The table holds calculated band gap, ionisation energy, energy above the bulk and electron affinity. It covers 18 single layers. The method is rev-vdW-DF2, and the program is Quantum ESPRESSO.

| crystal | band gap (eV) | ionisation energy (eV) | energy above the bulk (J/m²) | electron affinity (eV) |
|---|---|---|---|---|
| CdH2O2 | 2.14 | 4.64 | 0.5 | 2.499 |
| W2Te3S | 1.13 | 4.94 | 0.3 | 3.809 |
| CdSnP2S6 | 1.93 | 5.91 | 0.3 | 3.979 |
| Ga2SeS | 2.10 | 6.20 | 0.2 | 4.104 |
| PbPTe3 | 1.03 | 5.31 | 0.3 | 4.285 |
| Ge2PBr | 1.21 | 5.70 | 0.3 | 4.490 |
| CdPTe3 | 0.72 | 5.29 | 0.3 | 4.577 |
| As2Se3 | 0.75 | 5.36 | 0.4 | 4.611 |
| La2GeI2 | 0.39 | 5.01 | 0.2 | 4.619 |
| Sb4Te3Se3 | 0.30 | 5.23 | 0.3 | 4.933 |
| Ge2Bi2Se5 | 0.72 | 5.73 | 0.3 | 5.010 |
| Sc2Ge2Se5 | 0.98 | 6.07 | 0.3 | 5.088 |
| CoSbS3 | 0.30 | 5.39 | 0.3 | 5.095 |
| Sn3Se2S4 | 0.90 | 6.36 | 0.3 | 5.457 |
| WBr2O2 | 0.65 | 6.92 | 0.1 | 6.266 |
| ZrSnS4 | 0.23 | 6.71 | 0.3 | 6.486 |
| NiPtO4 | 0.63 | 7.57 | 0.3 | 6.939 |
| CrWO6 | 0.20 | 8.71 | 0.4 | 8.504 |

The band gap ranges from 0.20 eV for CrWO6 to 2.14 eV for CdH2O2. Crystals with a larger band gap mostly have a smaller electron affinity. Sn3Se2S4 and La2GeI2 are one exception to this. The band gap of Sn3Se2S4 is larger (0.90 eV against 0.39 eV). Its electron affinity is larger (5.457 eV against 4.619 eV). Sc2Ge2Se5 and CdPTe3 likewise break the pattern. The band gap is larger for Sc2Ge2Se5 (0.98 eV) than for CdPTe3 (0.72 eV). The electron affinity of Sc2Ge2Se5 (5.088 eV) is still larger than that of CdPTe3 (4.577 eV). The mean band gap is 1.60 eV for the 3 crystals that contain cadmium. For the remaining crystals it is 0.77 eV.